For this entry we calculated the net spin moments per atom of 18 crystals that contain cobalt, using TPSS as implemented in VASP. The atomic positions and cell shapes used here were obtained earlier with PBEsol. The mean atomic mass is not a calculated result. It follows directly from the formula.

```
crystal    structure  net moment per atom (μB)  mean atomic mass (u)
FeCo3Si4          R3                       0.1                    43
MnCoS2          R-3m                       1.4                    44
Mn2FeCo       P4/mmm                       1.8                    56
La2CoO4         Cmce                       0.2                    57
Fe7Co4Ni3         Pm                       1.9                    57
FeCo         WC type                       0.9                    57
MnCoNi6         Pmm2                       1.1                    58
Co2NiCu       I4/mmm                       1.0                    60
CoCu           Fd-3m                       0.8                    61
CoCu            R-3m                       0.8                    61
CoRuSiGe      Pmn2_1                       0.1                    65
HfVCoSi2       I-4m2                       0.4                    69
FeCoSb2PS         Pm                       0.1                    70
Co3NiSn2        Amm2                       0.5                    79
CoRh            R-3m                       1.1                    81
CoNi2Pd3        Amm2                       0.7                    83
CoPd         WC type                       1.1                    83
CoPb2N2       I4/mmm                       0.5                   100
```

If we take only the 3 crystals that contain manganese, the net spin moment per atom averages 1.4 μB. Over the remaining crystals it averages 0.7 μB. We see no clear connection between the net spin moment per atom and the mean atomic mass in these crystals.